Table of change in volume per atom and distance to the site's neighbours for point defects in crystals that contain sulfur

This table holds calculated values of the change in volume per atom and distance to the site's neighbours for 12 point defects in crystals that contain sulfur. The calculations were done in GPAW at the PBEsol level.

| crystal | crystal structure | defect | change in volume (%) | mean distance to neighbours (Å) |
|---|---|---|---|---|
| In4SnS8 | R3m | P-doped, cell of 26 atoms | 0.18 | 2.60 |
| SnS2 | I4_1/amd | Rh-doped, cell of 24 atoms | -1.94 | 2.36 |
| Ag2S | Cmcm | 25% As, −1% biaxial strain in the (001) plane | 7.17 | 2.67 |
| MnS2 | Fd-3m | 25% Cr | -0.96 | 2.33 |
| CdHg5SeS5 | P3m1 | 20% Bi | 5.76 | 2.89 |
| FeCu2SnS4 | Fmm2 | Bi-doped, cell of 32 atoms | 1.37 | 2.65 |
| Pb3SeS2 | P-3m1 | Cl-doped, cell of 24 atoms | 0.99 | 3.06 |
| Li2S | antifluorite | Zn-doped, cell of 48 atoms | 0.06 | 2.40 |
| TaCu3S4 | P-43m | 12.5% As | 0.72 | 2.45 |
| ZnS | zinc blende | 12.5% Co | -1.31 | 2.26 |
| Cu2ZnSnS4 | I-42m | Bi-doped, cell of 32 atoms | 1.37 | 2.62 |
| Al2CS | R3m | 25% As | 2.31 | 2.39 |

The largest distance to the site's neighbours in the table belongs to Cl-doped Pb3SeS2 (3.06 Å). The smallest distance to the site's neighbours belongs to ZnS with 12.5% Co (2.26 Å). Crystals with a larger change in volume per atom mostly have a larger distance to the site's neighbours as well, although this is a tendency rather than a strict rule. An exception appears with Al2CS with 25% As and P-doped In4SnS8. The distance to the site's neighbours of Al2CS with 25% As is smaller (2.39 Å, against 2.60 Å for P-doped In4SnS8), even though Al2CS with 25% As has the larger change in volume per atom (2.31 %, against 0.18 %). Likewise, Ag2S with 25% As and Cl-doped Pb3SeS2 do not follow the tendency. With 7.17 %, the change in volume per atom of Ag2S with 25% As is larger than the 0.99 % of Cl-doped Pb3SeS2, but its distance to the site's neighbours of 2.67 Å is smaller than the 3.06 Å found for Cl-doped Pb3SeS2.